Crystals of space group P4mm that contain oxygen, computed lattice parameter a, electronic permittivity and maximum zone-centre phonon frequency without LO shift

The table lists lattice parameter a, electronic permittivity and maximum zone-centre phonon frequency without LO shift for 6 crystals of space group P4mm that contain oxygen, calculated with PBE in Quantum ESPRESSO. Unlike the other columns, mean atomic mass is fixed by the formula.

```
crystal   a (Å)  mean atomic mass (u)  electronic relative permittivity  max. phonon at Γ, no LO shift (cm⁻¹)
CaTiO3   3.7584                 27.19                             4.739                                 719.4
TiPbSO2  3.8337                 63.83                             8.481                                 444.1
TiGeO3   3.7545                 33.70                             5.734                                 840.4
SrTiO3   3.9231                 36.70                             5.916                                 547.0
PbZrO3   4.1608                 69.28                             5.976                                 535.5
BaTiO3   3.9912                 46.64                             5.798                                 574.1
```

Of all entries, TiPbSO2 shows the highest electronic permittivity (8.481) and CaTiO3 the lowest (4.739). As a rule, the maximum zone-centre phonon frequency without LO shift is lower in crystals whose electronic permittivity is higher. TiGeO3 and CaTiO3 break the pattern. Electronic permittivity: 5.734 for TiGeO3, 4.739 for CaTiO3. Maximum zone-centre phonon frequency without LO shift: 840.4 cm⁻¹ for TiGeO3, 719.4 cm⁻¹ for CaTiO3, so the maximum zone-centre phonon frequency without LO shift of TiGeO3 is higher. In the series CaTiO3 4.739, SrTiO3 5.916, BaTiO3 5.798, electronic permittivity goes up at some steps and down at others. TiGeO3 and BaTiO3 have nearly the same electronic permittivity (5.734, 5.798) but clearly different maximum zone-centre phonon frequency without LO shift (840.4 cm⁻¹, 574.1 cm⁻¹).